**Calculated outward shift of the neighbours and defect formation energy of tin vacancies in crystals that contain tin**

The following table holds the outward shift of the neighbours and defect formation energy of 13 tin vacancies in crystals that contain tin. All values come from calculations with PET-MAD-S 1.6 in UPET 0.3.1.

```
crystal	crystal structure	defect	mean outward shift of neighbours (Å)	defect formation energy (eV)
Sn3Te2Se	P-3m1	Sn vacancy (next to 6 Te), cell of 23 atoms	0.02	0.6
Si3GeSnC3	Pmm2	Sn vacancy, cell of 31 atoms	0.16	-0.2
Sn4As3	R-3m	Sn vacancy (6-fold site), cell of 27 atoms	0.06	0.8
Si5GeSnPb	Cm	Sn vacancy, cell of 31 atoms	-0.48	1.7
Sn	P6_3/mmc	Sn vacancy (site 1 of 2), cell of 31 atoms	-0.46	2.0
SnSb2Te4	–	Sn vacancy, sheet, cell of 27 atoms	-0.07	0.5
Si3Ge5Sn2	Imm2	Sn vacancy, cell of 29 atoms	-0.42	2.6
Ag4SnBi	F-43m	Sn vacancy, cell of 23 atoms	-0.05	0.3
Si3Ge4Sn	P-43m	Sn vacancy, cell of 31 atoms	-0.45	2.8
Si3Ge2Sn	P3m1	Sn vacancy, cell of 23 atoms	-0.36	2.2
Mg2Sn2As3	R3m	Sn vacancy (3-fold site), cell of 27 atoms	-0.15	0.9
GeSn	P3m1	Sn vacancy (site 2 of 4), cell of 31 atoms	-0.41	2.7
AuSn2	fluorite	Sn vacancy, cell of 23 atoms	0.04	0.4
```

Crystals with a higher defect formation energy mostly have a smaller outward shift of the neighbours. A case that does not fit is the comparison of the Sn vacancy in GeSn (defect formation energy 2.7 eV, outward shift of the neighbours -0.41 Å) with the Sn vacancy in Si5GeSnPb (defect formation energy 1.7 eV, outward shift of the neighbours -0.48 Å), where the higher defect formation energy is accompanied by a larger outward shift of the neighbours. A further exception appears for the Sn vacancy in Sn4As3 and the Sn vacancy in Ag4SnBi. Although the Sn vacancy in Sn4As3 has the higher defect formation energy, with 0.8 eV against 0.3 eV for the Sn vacancy in Ag4SnBi, the calculation gives the Sn vacancy in Sn4As3 an outward shift of the neighbours of 0.06 Å, which is larger than the -0.05 Å of the Sn vacancy in Ag4SnBi. The Sn vacancy in Si3Ge4Sn gives the highest defect formation energy, 2.8 eV. At the other end, the Sn vacancy in Si3GeSnC3 gives -0.2 eV. We treat all defects as neutral and compute their energies for atoms exchanged with the pure elements.